Listed are 11 crystals that contain palladium with their formation energies, as calculated with PBEsol in VASP 6.6.1. Unlike the other quantities, the mean atomic mass is taken from the formula rather than calculated.

```
crystal      structure  formation energy (eV/atom)  mean atomic mass (u)
Pd4SiGe            P-6                     -0.6713                  87.7
LiPdRhBi         F-43m                     -0.2907                 106.3
PdPt3Te3Se5         R3                     -0.2775                 122.4
In4CuPd           I422                     -0.2264                 104.9
PdPtGe2         Pmn2_1                     -0.5167                 111.7
PdRu5Si5Ge        P4mm                     -0.4420                  68.7
CaGa2CdPd       P4/nmm                     -0.5358                  79.7
Co2PdSi6          Immm                     -0.5012                  43.6
Ca2MgCdPd         Imm2                     -0.4239                  64.7
InPd5             Pmm2                     -0.1587                 107.8
Fe2CoPd           Pmmm                      0.0435                  69.3
```

The formation energy ranges from -0.6713 eV/atom for Pd4SiGe to 0.0435 eV/atom for Fe2CoPd. No consistent connection between formation energy and mean atomic mass appears in the table. Crystals that contain germanium, 3 in number, average a formation energy of -0.5433 eV/atom, the others -0.2963 eV/atom.